Computed values for crystals of four elements: minimum direct gaps

Calculations with r2SCAN in VASP gave the minimum direct gaps of 7 crystals of four elements. The table below shows the results. Unlike the other values, the mean atomic mass follows directly from the formula.

| crystal | mean atomic mass (u) | minimum direct gap (eV) |
|---|---|---|
| TaNbH2O6 (R3) | 37 | 3.3 |
| Na3TaNb2O9 (Amm2) | 39 | 3.0 |
| K2AgSbF6 (Fm-3m) | 42 | 3.2 |
| SrZn2AsP (P4mm) | 65 | 0.6 |
| GaIn4AsP4 (R3m) | 73 | 0.5 |
| Mg2Zn2CdTe5 (Imm2) | 93 | 1.9 |
| Cs2TiI5Br (I4mm) | 114 | 1.1 |

The minimum direct gap ranges from 0.5 eV for GaIn4AsP4 to 3.3 eV for TaNbH2O6. The minimum direct gap and the mean atomic mass tend to move in opposite directions. A larger minimum direct gap usually goes with a lower mean atomic mass. Compare Mg2Zn2CdTe5 and SrZn2AsP. The minimum direct gap is 1.9 eV for Mg2Zn2CdTe5 and 0.6 eV for SrZn2AsP. The mean atomic mass is 93 u for Mg2Zn2CdTe5 and 65 u for SrZn2AsP. So Mg2Zn2CdTe5 has the larger minimum direct gap but the higher mean atomic mass. Cs2TiI5Br and GaIn4AsP4 likewise depart from the pattern. Although Cs2TiI5Br has a larger minimum direct gap (1.1 eV versus 0.5 eV), its mean atomic mass is higher (114 u versus 73 u).